# Bulk modulus, shear modulus, elastic constant C44 and Debye temperature of crystals of two elements

This brief collects calculated values of bulk modulus, shear modulus, elastic constant C44 and Debye temperature for 11 crystals of two elements. All calculations were done with PET-OMAD-S in UPET.

```
crystal   structure  bulk modulus (GPa)  shear modulus (GPa)  C44 (GPa)  elastic Debye temperature (K)
Au3As    Cu3Au type                 129                  6.3        9.7                          82.46
WS3       ReO3 type                 101                 39.1       19.1                         328.51
CaB6          Pm-3m                 142                 73.5       32.5                         837.16
GeO2       P4_12_12                  19                 22.9       43.7                         320.28
Si9Sn           I-4                  81                 44.1       55.1                         465.95
Si7Ge         P-4m2                  85                 49.3       61.2                         513.35
MoO3      ReO3 type                 217                115.2       62.6                         711.08
Si5C          I-4m2                 113                 62.5       77.6                         642.08
Ta2C      CdI2 type                 232                110.0       91.0                         374.21
LiPt7         Fm-3m                 229                 85.2      108.7                         285.33
Si5C3         P-43m                 159                106.8      134.9                         857.47
```

On the whole, the elastic constant C44 and the shear modulus rise together: a higher elastic constant C44 mostly goes with a higher shear modulus. The trend does not hold for LiPt7 and MoO3. Although LiPt7 has a higher elastic constant C44 (108.7 GPa versus 62.6 GPa), its shear modulus is lower, at 85.2 GPa compared with 115.2 GPa. The mean elastic constant C44 is 101.2 GPa among the 3 crystals that contain carbon and 49.1 GPa among those that do not.